Aluminium-doped crystals: substitution energy, change in volume per atom and distance to the site's neighbours

This table holds calculated substitution energy, change in volume per atom and distance to the site's neighbours for 9 aluminium-doped crystals. The calculations used r2SCAN as implemented in VASP.

| crystal | crystal structure | defect | substitution energy (eV) | change in volume (%) | mean distance to neighbours (Å) |
|---|---|---|---|---|---|
| SiGe | P6_3mc | Al-doped, cell of 32 atoms | 0.5 | 0.793 | 2.43 |
| SiGe3 | P-6m2 | Al-doped, cell of 32 atoms | 0.3 | 0.698 | 2.44 |
| InSb | zinc blende | Al-doped, cell of 32 atoms | 0.0 | -1.315 | 2.70 |
| Ga2InAu2 | P6_3/mmc | Al-doped, cell of 30 atoms | 0.0 | -1.480 | 2.70 |
| GaIn3As4 | R3m | Al-doped, cell of 32 atoms | -0.4 | 0.089 | 2.53 |
| SiGeSnN4 | Imma | Al-doped, cell of 28 atoms | -1.4 | -0.291 | 2.01 |
| Si4GeC3 | Pmm2 | Al-doped, cell of 32 atoms | -1.4 | -0.034 | 2.01 |
| Y2ScInN4 | R3m | Al-doped, cell of 32 atoms | -1.7 | -1.968 | 2.23 |
| IrO2 | P4_2/mnm | Al-doped, cell of 24 atoms | -5.8 | -2.070 | 1.91 |

In most cases, the distance to the site's neighbours is larger where the substitution energy is higher. Al-doped SiGe has a higher substitution energy than Al-doped InSb (0.5 eV against 0.0 eV). Its distance to the site's neighbours is nevertheless smaller: 2.43 Å against 2.70 Å. The mean distance to the site's neighbours is 2.54 Å among the 4 crystals that contain indium and 2.16 Å among the others. The defects considered are neutral, and atoms are exchanged with the pure elements.